We calculate the elastic constant C12 and Poisson's ratio of 13 crystals of two elements with PET-OMAD-S, running UPET, and collect the results in this table.

| crystal | structure | C12 (GPa) | Poisson's ratio |
|---|---|---|---|
| LaTl3 | Cu3Au type | 38.0 | 0.32 |
| NiRh3 | P-6m2 | 168.7 | 0.32 |
| B2Te5 | I4/m | -7.1 | 0.15 |
| HfS | WC type | 89.3 | 0.23 |
| Ag5Pt3 | R-3m | 131.5 | 0.36 |
| Ca3Bi2 | P-3m1 | 28.4 | 0.32 |
| K2S | antifluorite | 11.2 | 0.27 |
| V3Cu | Cu3Au type | 182.1 | 0.44 |
| Ta2C | CdI2 type | 117.2 | 0.30 |
| Ca2Bi | I4/mmm | 15.9 | 0.20 |
| MgO | wurtzite | 106.2 | 0.34 |
| Ca2Si | antifluorite | 21.4 | 0.27 |
| ScAu4 | I4/m | 116.7 | 0.35 |

B2Te5 shows the lowest Poisson's ratio (0.15), while V3Cu shows the highest (0.44). As a rule, though not without exceptions, the elastic constant C12 is higher where the Poisson's ratio is higher. ScAu4 and NiRh3 run against this tendency: ScAu4 has the higher Poisson's ratio (0.35 against 0.32), yet its elastic constant C12 is lower (116.7 GPa against 168.7 GPa).